## Computed values of maximum zone-centre phonon frequency without LO shift, density and mean nearest-neighbour distance, crystals that contain germanium

Here you find 14 crystals that contain germanium, each with its maximum zone-centre phonon frequency without LO shift, density and mean nearest-neighbour distance. These numbers come from GFN1-xTB calculations run in tblite 0.8.0.

| crystal | max. phonon at Γ, no LO shift (cm⁻¹) | density (g/cm³) | mean nearest-neighbour distance (Å) |
|---|---|---|---|
| Ge5Sn4Pb (R3m) | 238 | 5.9 | 2.596 |
| Ge7Sn5 (P3) | 248 | 5.6 | 2.539 |
| Ge3Sn (C2/m) | 244 | 5.3 | 2.510 |
| ZrSi4GeN8 (R3m) | 743 | 4.8 | 1.892 |
| Si3GeSn6 (Cm) | 442 | 5.1 | 2.561 |
| Co4Si3Ge (R3) | 412 | 7.0 | 2.381 |
| Ge11Sn (P3m1) | 242 | 5.1 | 2.511 |
| Ge4Sn5C (R3m) | 512 | 6.0 | 2.449 |
| Si5Ge6Sn (Pmm2) | 346 | 4.0 | 2.465 |
| SiGeSn3 (R3m) | 375 | 5.2 | 2.587 |
| Si2GeSn (Pmm2) | 458 | 4.2 | 2.464 |
| Si3Ge (P-4m2) | 436 | 2.9 | 2.432 |
| SiGe (rock salt) | 167 | 4.6 | 2.639 |
| Ge4Sn5Pb (R3m) | 238 | 5.9 | 2.624 |

On the whole, a higher maximum zone-centre phonon frequency without LO shift tends to come with a smaller mean nearest-neighbour distance. This does not hold for Si3GeSn6 and Si5Ge6Sn. The maximum zone-centre phonon frequency without LO shift of Si3GeSn6 is higher (442 cm⁻¹ against 346 cm⁻¹), but its mean nearest-neighbour distance of 2.561 Å is larger than the 2.465 Å of Si5Ge6Sn. Among the entries, 8 crystals contain silicon. Their maximum zone-centre phonon frequency without LO shift averages 422 cm⁻¹, and that of the other crystals 287 cm⁻¹. The maximum zone-centre phonon frequency without LO shift is highest for ZrSi4GeN8 (743 cm⁻¹) and lowest for SiGe (167 cm⁻¹).